For 13 crystals of space group Pnma that contain oxygen, the table gives the band gaps as PBE calculations in CP2K 2026.2 yield them. The crystal structures rest on a relaxation with PBEsol, carried out before the present calculations. Unlike the other columns, the mean atomic mass needs no calculation, since the formula fixes it.

| crystal | mean atomic mass (u) | band gap (eV) |
|---|---|---|
| ScHO2 | 19.5 | 4.7 |
| LiMnPO4 | 22.4 | 2.3 |
| Ca2SiO4 | 24.6 | 4.3 |
| LiNbO3 | 29.6 | 2.6 |
| MgZrO3 | 32.7 | 4.1 |
| YCrO3 | 37.8 | 1.4 |
| ZrGeO3 | 42.4 | 2.1 |
| VInO3 | 42.8 | 0.0 |
| SrZrO3 | 45.4 | 3.8 |
| LiTaO3 | 47.2 | 2.7 |
| SrHfO3 | 62.8 | 4.3 |
| HfSnO3 | 69.0 | 2.4 |
| LaLuO3 | 72.4 | 4.7 |

The band gap and the mean atomic mass show no clear relation in this table. As a rule, PBE underestimates band gaps compared with measurement.